## Maximum atomic spin moment and maximum gap near the Fermi level for a set of point defects in crystals that contain oxygen

Below are the maximum atomic spin moment and maximum gap near the Fermi level of 7 point defects in crystals that contain oxygen. All values come from PBE calculations run in SIESTA. The geometries come from an earlier relaxation with PBEsol.

```
crystal    crystal structure                                             defect  max. spin moment of an atom (μB)  max. gap near the Fermi level (eV)
Y2AlGaO6                  R3                         Hf-doped, cell of 40 atoms                             0.397                               3.974
YNbO4                   P2/c                       Nb vacancy, cell of 23 atoms                             0.911                               2.097
Ba2ZrHfO6             P4/mmm                                            8.33% N                             0.773                               2.216
Hf2SiSnO8               Imm2         Hf vacancy (site 1 of 2), cell of 23 atoms                             0.569                               1.494
ScInCdO4                 R3m         middle pair of N dopants, cell of 28 atoms                             0.634                               0.456
ZnIn2O4               spinel                       In vacancy, cell of 27 atoms                             0.429                               1.084
Lu2TaNbO8                 P2  Nb-on-Lu antisite (site 2 of 2), cell of 24 atoms                             1.104                               2.806
```

The maximum atomic spin moment and the maximum gap near the Fermi level appear unrelated in this table, at least in any clear way. Of all the crystals listed, Hf-doped Y2AlGaO6 has the largest maximum gap near the Fermi level at 3.974 eV, while ScInCdO4 (middle pair of N dopants) has the smallest at 0.456 eV.